This table holds calculated maximum atomic spin moment and density of states near the Fermi level for 8 titanium-doped crystals. The method was PBEsol, and the program VASP 6.6.1.

```
crystal,crystal structure,defect,max. spin moment of an atom (μB),DOS within 0.4 eV of the Fermi level (states/eV per atom)
VPt3,Cu3Au type,"Ti-doped, cell of 32 atoms",1.43,0.99
MnFeNi2,Pmmm,"Ti-doped, cell of 32 atoms",2.84,0.97
CrIr3,Cu3Au type,"Ti-doped, cell of 32 atoms",1.65,0.76
Cr2FeS4,spinel,"Ti-doped, cell of 28 atoms",2.70,0.60
V2O3,R-3c,"Ti-doped, cell of 40 atoms",1.16,0.52
Hf5VC2N4,Cm,"Ti-doped, cell of 36 atoms",1.09,0.31
CaSi2,R-3m,"Ti-doped, cell of 24 atoms",0.82,0.29
TaSi4C5,P3m1,"Ti-doped, cell of 40 atoms",0.20,0.19
```

In general, the density of states near the Fermi level is higher where the maximum atomic spin moment is larger. Ti-doped Cr2FeS4 and Ti-doped VPt3 do not follow the tendency. The maximum atomic spin moment is 2.70 μB for Ti-doped Cr2FeS4 and 1.43 μB for Ti-doped VPt3, so larger for Ti-doped Cr2FeS4, while the density of states near the Fermi level of Ti-doped Cr2FeS4 (0.60 states/eV per atom) is lower than that of Ti-doped VPt3 (0.99 states/eV per atom). Among these crystals the density of states near the Fermi level is highest for Ti-doped VPt3 (0.99 states/eV per atom) and lowest for Ti-doped TaSi4C5 (0.19 states/eV per atom).